# Computed density and net spin moment per atom for crystals of space group C2/m

The table lists the density and net spin moment per atom of 8 crystals of space group C2/m, calculated with PBE+D3(BJ) in the unnamed plane-wave code.

| crystal | density (g/cm³) | net moment per atom (μB) |
|---|---|---|
| CuCl2 | 3.42 | 0.3 |
| VSn4S10 | 4.35 | 0.1 |
| Cr2MoS6 | 4.48 | 0.3 |
| MnCo5O12 | 4.91 | 0.4 |
| HfVS4 | 5.21 | 0.2 |
| Co5SbO12 | 5.30 | 0.2 |
| Ni2CuI6 | 6.25 | 0.4 |
| VPtSe2S2 | 6.90 | 0.2 |

Within this table, the net spin moment per atom cannot be read from the density. The values of density span from 6.90 g/cm³ for VPtSe2S2 down to 3.42 g/cm³ for CuCl2.